### Density of states near the Fermi level, formation energy and Fermi velocity for crystals that contain boron

The density of states near the Fermi level, formation energy and Fermi velocity given here for 9 crystals that contain boron come from PBEsol calculations in Quantum ESPRESSO 7.5. Mean atomic masses follow from the formulas, not from the calculations.

| crystal | structure | DOS within 0.2 eV of the Fermi level (states/eV per atom) | formation energy (eV/atom) | mean Fermi velocity (×10⁵ m/s) | mean atomic mass (u) |
|---|---|---|---|---|---|
| HfB | rock salt | 0.539 | −0.4247 | 6.865 | 94.7 |
| AlBAsN | Pmm2 | 0.201 | −0.2918 | 8.361 | 31.7 |
| LiBTeSe | Pmm2 | 0.180 | −0.2127 | 3.755 | 56.1 |
| LiB | P6_3/mmc | 0.152 | −0.1255 | 5.942 | 8.9 |
| InBAsP | Pmm2 | 0.264 | 0.1337 | 5.106 | 57.9 |
| InBSbAs | R3m | 0.353 | 0.1464 | 8.773 | 80.6 |
| InBAs2 | P3m1 | 0.181 | 0.2750 | 4.253 | 68.9 |
| NbPb2B | R3m | 0.514 | 0.3064 | 4.778 | 129.5 |
| AgB | P6_3/mmc | 0.244 | 0.4658 | 6.120 | 59.3 |

Of these crystals, HfB has the highest density of states near the Fermi level, at 0.539 states/eV per atom, and LiB the lowest density of states near the Fermi level, at 0.152 states/eV per atom. A higher mean atomic mass tends to go with a higher density of states near the Fermi level. InBAs2 is an exception: its mean atomic mass is higher than that of InBAsP (68.9 u against 57.9 u), yet its density of states near the Fermi level is lower (0.181 states/eV per atom against 0.264 states/eV per atom). Calculations of this kind do not show whether all of these crystals can be made. Some exist only on paper.